The values in the following table are the defect formation energy and maximum shift of a host atom of 6 nitrogen vacancies. I obtained them from PBEsol calculations carried out in VASP 6.6.1.

```
crystal,crystal structure,defect,defect formation energy (eV),max. shift of a host atom (Å)
Nb2WCN2,P3m1,"N vacancy (next to 6 Nb), cell of 23 atoms",4.658,0.017
Si2GeN4,P2_1/m,"N vacancy (site 1 of 4), cell of 27 atoms",4.485,0.150
Zr2Hf2N3,R3m,"N vacancy (site 3 of 3), cell of 27 atoms",3.492,0.067
TaNbN2,Pmma,"N vacancy (next to 4 Nb and 2 Ta), cell of 31 atoms",3.092,0.037
Al8C3N4,R-3m,"N vacancy (site 2 of 2), cell of 44 atoms",4.311,0.167
MgSnN2,R3m,"N vacancy (next to 1 Mg and 3 Sn), cell of 27 atoms",1.733,0.112
```

Sorting the crystals by defect formation energy brings no clear order into their maximum shift of a host atom. I treat the defects as neutral and take their energies for atoms exchanged with the pure elements.